## Crystals of space group P2_1/m: maximum atomic spin moments

For 13 crystals of space group P2_1/m we computed the maximum atomic spin moments at the r2SCAN level in VASP 6.6.1. The results are given in the following table. For the structures, we relied on a prior relaxation with PBE+U. Unlike the other columns, the mean atomic mass is simply worked out from the formula.

| crystal | mean atomic mass (u) | max. spin moment of an atom (μB) |
|---|---|---|
| V3AgO8 | 32.39 | 0.00 |
| YVF7 | 30.31 | 0.97 |
| Na4Li2NiO4 | 20.78 | 1.63 |
| V2NiPb2O8 | 54.07 | 1.63 |
| Sr2CrAs2O9 | 37.22 | 2.16 |
| Ca2Cr3CdO9 | 32.84 | 2.28 |
| MgCoO2 | 28.81 | 2.68 |
| Cr3Cu2O7 | 32.92 | 2.76 |
| LiLa3MnO7 | 49.22 | 2.78 |
| YVFeO4 | 37.10 | 3.68 |
| MnCuP2O8 | 25.70 | 3.71 |
| LiMnGeO4 | 28.36 | 3.75 |
| MnCrFe2O6 | 31.46 | 4.01 |

The maximum atomic spin moment is largest for MnCrFe2O6 (4.01 μB) and smallest for V3AgO8 (0.00 μB). Comparing the maximum atomic spin moment with the mean atomic mass across the table shows no clear pattern. On average, the maximum atomic spin moment is 3.56 μB for the 4 crystals that contain manganese and 1.98 μB for all others.